Computed with PBE0-1/3 (VASP 6.6.1): band gaps for 8 crystals that contain gallium. The structures were relaxed with r2SCAN beforehand. Mean atomic mass comes straight from the formula, not from the calculations.

```
crystal              band gap (eV)  mean atomic mass (u)
Ga2InSb2As (I-4m2)           1.358                  95.5
GaAgHg2Se4 (I-42m)           1.652                 111.8
GaAgHg2Se3S (Cm)             1.853                 106.0
GaAgHg2Se2S2 (Fmm2)          2.035                 100.1
GaAgHg2SeS3 (Cm)             2.216                  94.2
GaAgHg2S4 (I-42m)            2.395                  88.4
Ga2InAsP2 (I-4m2)            2.719                  65.2
Ga7As3P4 (R3m)               3.119                  59.8
```

The band gap ranges from 1.358 eV for Ga2InSb2As to 3.119 eV for Ga7As3P4. The mean atomic mass and the band gap tend to move in opposite directions: higher mean atomic mass, smaller band gap. GaAgHg2Se3S breaks the pattern relative to Ga2InSb2As, with a higher mean atomic mass (106.0 u vs 95.5 u) but a larger band gap (1.853 eV vs 1.358 eV). The mean atomic mass of Ga2InSb2As and GaAgHg2SeS3 is nearly the same, 95.5 u vs 94.2 u, while the band gap is 1.358 eV vs 2.216 eV.